For 7 films with (11-20) faces that contain sulfur, mean nearest-neighbour distance and maximum atomic spin moment were calculated with PBE using VASP 6.6.1. The results are listed below.

```
crystal          crystal structure                    film  mean nearest-neighbour distance (Å)  max. spin moment of an atom (μB)
MnCdS2(11-20)                  R3m                   6.1 Å                                2.395                               4.3
NaNdS2(11-20)                 R-3m                   4.1 Å                                2.659                               2.9
MnCoS2(11-20)                 R-3m                   5.3 Å                                2.273                               3.8
GdAgS2(11-20)                  R3m                   4.4 Å                                2.495                               6.8
LiDyS2(11-20)                 R-3m                   3.9 Å                                2.421                               4.8
CrAuS2(11-20)                 R-3m                   7.1 Å                                2.311                               3.0
Ti5Se2S3(11-20)                  –  8 Å, Se at the surface                                2.463                               0.9
```

In this table, mean nearest-neighbour distance and maximum atomic spin moment show no clear relation. At the top of the mean nearest-neighbour distance range is NaNdS2(11-20) with 2.659 Å. At the bottom is MnCoS2(11-20) with 2.273 Å.